This table collects calculated surface energy and mean nearest-neighbour distance for 8 films with (0001) faces that contain magnesium. The calculations used PET-OMAD-S and were carried out in UPET.

```
crystal,crystal structure,film,surface energy (J/m²),mean nearest-neighbour distance (Å)
MgNiO3(0001),R-3,13.5 Å,0.89,1.8851
Mg3Au(0001),P6_3/mmc,17.2 Å,0.88,2.7342
Mg(0001),R-3m,5.2 Å,0.60,3.1687
Mg3Sn(0001),P6_3/mmc,12.9 Å,0.51,3.0914
Mg3Cd(0001),P6_3/mmc,12.7 Å,0.59,3.0710
Mg3P2(0001),P-3m1,13.0 Å,0.73,2.5589
MgTiO3(0001),R-3,4.6 Å,1.16,1.9064
CaMg2Sb2(0001),P-3m1,22.4 Å,0.57,2.8900
```

As a rule, the surface energy falls as the mean nearest-neighbour distance rises, although individual crystals deviate. The tendency does not hold for Mg(0001) and CaMg2Sb2(0001). Although Mg(0001) has a larger mean nearest-neighbour distance (3.1687 Å against 2.8900 Å), its surface energy is higher (0.60 J/m² against 0.57 J/m²). Across the table, Mg(0001) is at the top end of the mean nearest-neighbour distance range with 3.1687 Å, and MgNiO3(0001) is at the bottom end with 1.8851 Å. With mean nearest-neighbour distance values of 1.8851 Å and 1.9064 Å, MgNiO3(0001) and MgTiO3(0001) are close in mean nearest-neighbour distance. Their surface energy values, 0.89 J/m² and 1.16 J/m², are not.